Results on density of states near the Fermi level and net spin moment per atom for films that contain cobalt

The table below lists the density of states near the Fermi level and net spin moment per atom of 7 films that contain cobalt, as calculated with LDA (VWN) in FLEUR MaX-R8.1. All calculations start from structures that had previously been relaxed with PBEsol.

```
crystal,crystal structure,film,DOS within 0.2 eV of the Fermi level (states/eV per atom),net moment per atom (μB)
AlCo2Cu(001),–,"8 Å, Al at the surface",1.14,0.54
AlInCo4Cu2(001),–,"8 Å, In at the surface",1.09,0.59
CoCu(10-10),P-3m1,8.6 Å,0.72,0.79
Co3CuPd(001),–,"8 Å, Cu at the surface",1.19,1.10
Co3AgPd(001),–,"8 Å, Ag at the surface",1.16,1.11
Co3Pd2(001),–,"8 Å, Pd at the surface",1.22,1.23
FeCo3(001),–,"14 Å, Fe at the surface",1.23,1.84
```

In general, the higher the density of states near the Fermi level, the larger the net spin moment per atom, with some exceptions. AlCo2Cu(001) and CoCu(10-10) form an exception: the higher density of states near the Fermi level belongs to AlCo2Cu(001) (1.14 states/eV per atom, compared with 0.72 states/eV per atom), whereas its net spin moment per atom (0.54 μB) is smaller than that of CoCu(10-10) (0.79 μB).